Table below has 7 crystals of space group P3m1. Columns: lattice parameter c, volume per atom and band gap. All values calculated with rMS-RPBEl in VASP.

```
crystal  c (Å)  volume per atom (Å³)  band gap (eV)
AlBN2     4.68                 8.372           4.57
GaBN2     4.80                 8.706           3.39
ScBN2     4.99                10.477           2.36
InBN2     5.23                10.680           0.80
MgZnS2    6.45                21.811           2.81
MgCdS2    6.69                24.788           2.36
MgHgS2    6.70                25.049           0.99
```

- Largest value of volume per atom is for MgHgS2 (25.049 Å³). Smallest is for AlBN2 (8.372 Å³).
- Order by volume per atom and order by lattice parameter c are identical here, row for row.
- Mean volume per atom for the 3 crystals that contain sulfur: 23.883 Å³. For the rest: 9.559 Å³.
- Down the group, volume per atom goes up every step: AlBN2 8.372 Å³, GaBN2 8.706 Å³, InBN2 10.680 Å³.